## Calculated mean nearest-neighbour distance, Grüneisen parameter and band gap of crystals of space group Pm-3m that contain sulfur

In the table, calculated values of the mean nearest-neighbour distance, Grüneisen parameter and band gap are given for 12 crystals of space group Pm-3m that contain sulfur. The calculations were performed with VASP at the PBEsol level.

```
crystal	mean nearest-neighbour distance (Å)	Grüneisen parameter at 300 K	band gap (eV)
Sr4SeS3	3.02	1.477	2.2
Ca3MgS4	2.77	2.143	2.0
SrPb3S4	2.96	2.310	0.3
Y4SeS3	2.76	1.919	0.0
BaCa3S4	2.93	1.599	1.9
Ba4TeS3	3.26	1.670	1.8
Ca4SeS3	2.85	1.487	2.1
La4Te3S	3.13	2.095	0.0
Y4PS3	2.75	1.679	0.0
Ba3SrS4	3.13	1.491	2.1
La3YS4	2.86	1.741	0.0
Sr3CaS4	2.95	1.513	2.2
```

Crystals with a larger band gap tend to have a smaller Grüneisen parameter. Ca3MgS4 goes against this: its band gap is larger than that of Y4PS3 (2.0 eV against 0.0 eV), yet its Grüneisen parameter is larger (2.143 against 1.679). The Grüneisen parameter ranges from 1.477 for Sr4SeS3 to 2.310 for SrPb3S4.

It is known that PBEsol usually underestimates band gaps relative to measurement.